## Calculated distance to the site's neighbours and maximum atomic spin moment for point defects in crystals that contain gallium

The table lists the distance to the site's neighbours and maximum atomic spin moment of 8 point defects in crystals that contain gallium, calculated with PBE in VASP.

| crystal | crystal structure | defect | mean distance to neighbours (Å) | max. spin moment of an atom (μB) |
|---|---|---|---|---|
| GaFeO3 | R32 | Si-doped, cell of 40 atoms | 1.84 | 3.94 |
| GaInO3 | P6_3/mmc | N-doped, cell of 30 atoms | 1.96 | 0.56 |
| GaNi3 | Cu3Au type | Sn-doped, cell of 32 atoms | 2.60 | 0.28 |
| GaCuO2 | P6_3/mmc | 25% Zn | 2.07 | 0.24 |
| GaAlN2 | R-3m | 7.14% C | 2.09 | 0.14 |
| AlGa3O6 | R3 | Cd-doped, cell of 40 atoms | 2.22 | 0.09 |
| LuAl2GaO6 | R3 | Cd-doped, cell of 40 atoms | 2.28 | 0.09 |
| V3Ga | Pm-3n | Cd-doped, cell of 32 atoms | 2.78 | 0.00 |

A larger maximum atomic spin moment mostly goes with a smaller distance to the site's neighbours in this table. Against this tendency, Sn-doped GaNi3 has a larger maximum atomic spin moment than GaAlN2 with 7.14% C (0.28 μB against 0.14 μB) and still a larger distance to the site's neighbours (2.60 Å against 2.09 Å). The maximum atomic spin moment ranges from 0.00 μB for Cd-doped V3Ga to 3.94 μB for Si-doped GaFeO3.